Overview of surface energy, work function and mean nearest-neighbour distance for films that contain niobium

For 9 films that contain niobium, the table lists surface energy, work function and mean nearest-neighbour distance. These are calculated values, obtained with PBEsol in the unnamed plane-wave code.

| crystal | crystal structure | film | surface energy (J/m²) | work function (eV) | mean nearest-neighbour distance (Å) |
|---|---|---|---|---|---|
| HfTaNbC3(010) | Imm2 | 6.7 Å | 1.764 | 3.384 | 2.176 |
| Nb8Au(100) | I4/mmm | 14.5 Å | 3.036 | 3.910 | 2.763 |
| TaNbSe8(110) | P422 | 12.5 Å | 0.170 | 4.038 | 2.485 |
| Nb2N3(10-10) | P-3m1 | 5.2 Å | 2.168 | 3.850 | 1.771 |
| NbSn2(010) | Fddd | 7.4 Å | 1.361 | 4.141 | 2.811 |
| NbGe2(11-20) | P6_222 | 10.7 Å | 1.904 | 4.207 | 2.633 |
| NbRh(101) | P4/mmm | 9.1 Å | 2.494 | 4.667 | 2.670 |
| ZrHfTa2NbC5(010) | Imm2 | 6.8 Å | 1.714 | 3.543 | 2.187 |
| TiNbAlC(11-20) | P-6m2 | 7.6 Å | 2.825 | 3.491 | 2.239 |

The mean nearest-neighbour distance ranges from 1.771 Å for Nb2N3(10-10) up to 2.811 Å for NbSn2(010). The table suggests that the mean nearest-neighbour distance tends to be larger in crystals whose work function is larger, at least as a rule. Nb2N3(10-10) has a larger work function than TiNbAlC(11-20) (3.850 eV against 3.491 eV), but its mean nearest-neighbour distance, 1.771 Å, is smaller than that of TiNbAlC(11-20), 2.239 Å. NbGe2(11-20) is another exception: its work function is larger than that of Nb8Au(100) (4.207 eV against 3.910 eV), yet its mean nearest-neighbour distance is smaller (2.633 Å against 2.763 Å).